The table lists the formation energy and band gap of 10 crystals that contain oxygen. We calculate all values with PBE in ABINIT.

```
crystal             formation energy (eV/atom)  band gap (eV)
NaBiO2 (C2/c)                            -1.32           1.15
Si2GeSn3O12 (P1)                         -1.80           2.46
Sr2PtSeO6 (I4/m)                         -1.46           0.15
BaTi4Pb3O12 (I4mm)                       -2.50           1.99
In2Pb2O5 (Ima2)                          -1.20           1.35
Ba2SnO4 (I4/mmm)                         -2.29           2.45
MgSnO3 (R32)                             -2.01           2.14
ZrHf2TiO8 (P-1)                          -3.31           2.49
SnSiO4 (Pmn2_1)                          -1.93           1.69
ZrHf3O8 (C222)                           -3.46           4.28
```

The highest formation energy belongs to In2Pb2O5 (-1.20 eV/atom) and the lowest formation energy to ZrHf3O8 (-3.46 eV/atom). A higher formation energy mostly goes with a smaller band gap in this set. One exception is Si2GeSn3O12: its formation energy is higher than that of BaTi4Pb3O12 (-1.80 eV/atom against -2.50 eV/atom), yet its band gap is larger (2.46 eV against 1.99 eV).